Films that contain hafnium: surface energy and density of states near the Fermi level

The table lists the surface energy and density of states near the Fermi level of 20 films that contain hafnium. All values were calculated with PBE in GPAW 26.7.0.

```
crystal,crystal structure,film,surface energy (J/m²),DOS within 0.2 eV of the Fermi level (states/eV per atom)
Zr2HfMoC4(010),Cm,6.5 Å,2.834,0.399
Hf6C5(110),C2/m,14.1 Å,2.711,0.369
HfTiN2(100),P4/nmm,6.3 Å,2.615,0.540
HfNb3N4(100),Imm2,7.5 Å,2.474,0.614
Hf3Ge2(100),P4/mbm,3.6 Å,2.133,1.430
HfN(10-10),NiAs type,8.2 Å,2.047,0.351
HfTaSi(010),Amm2,3.5 Å,2.016,0.975
ZrHfSi4(010),Amm2,5.5 Å,1.980,0.775
HfCoSi(110),half-Heusler,6.1 Å,1.812,0.931
Hf2Ga(101),I4/mcm,6.2 Å,1.796,0.807
ScHfCo2(110),Heusler,8.9 Å,1.749,0.707
Hf2CN(110),P4/mmm,4.6 Å,1.715,0.336
HfWN2(11-20),P-6m2,8.9 Å,1.678,0.527
HfIrSi2(100),Pmn2_1,4.0 Å,1.507,0.616
HfTiCN(110),P4/mmm,6.7 Å,1.495,0.314
HfPd2(110),I4/mmm,4.8 Å,1.447,0.638
HfNiSi2(100),Pmn2_1,5.8 Å,1.385,0.606
Hf3WO8(100),Cmmm,10.2 Å,1.140,0.662
Hf5Te4(001),I4/m,5.7 Å,1.021,0.792
HfCdAu2Sn2(11-20),R3m,6.9 Å,0.930,0.668
```

Sort the crystals by surface energy. The density of states near the Fermi level then follows no clear trend.